Each row gives one of 10 point defects in crystals that contain sulfur, with the density of states near the Fermi level and distance to the site's neighbours calculated with LDA in Quantum ESPRESSO 7.5.

| crystal | crystal structure | defect | DOS within 0.4 eV of the Fermi level (states/eV per atom) | mean distance to neighbours (Å) |
|---|---|---|---|---|
| LiTiS2 | P-3m1 | 25% As | 0.45 | 2.58 |
| NiS | NiAs type | 16.7% Cu | 0.65 | 2.42 |
| TaS2 | – | 25% In, sheet | 0.35 | 2.55 |
| Nb2CS2 | – | Sb-doped, sheet, cell of 35 atoms | 0.29 | 2.45 |
| CuS | Cmcm | 5.56% P | 0.33 | 2.18 |
| Pt4Te4Se3S | P3m1 | 25% As | 0.35 | 2.52 |
| NbWS4 | P-6m2 | 25% Cl, +3% biaxial strain in the (0001) plane | 0.72 | 2.54 |
| FeS | – | 12.5% Au, sheet | 0.46 | 2.38 |
| Co3S4 | Fd-3m | 16.7% Ni | 0.52 | 2.11 |
| Pt3Se4S2 | P3m1 | 25% Br | 0.43 | 2.63 |

The distance to the site's neighbours and the density of states near the Fermi level vary here without a clear connection. The density of states near the Fermi level ranges from 0.29 states/eV per atom for Sb-doped Nb2CS2 to 0.72 states/eV per atom for NbWS4 with 25% Cl. The distance to the site's neighbours hardly separates Pt4Te4Se3S with 25% As from NbWS4 with 25% Cl (2.52 Å against 2.54 Å), while the density of states near the Fermi level does (0.35 states/eV per atom against 0.72 states/eV per atom).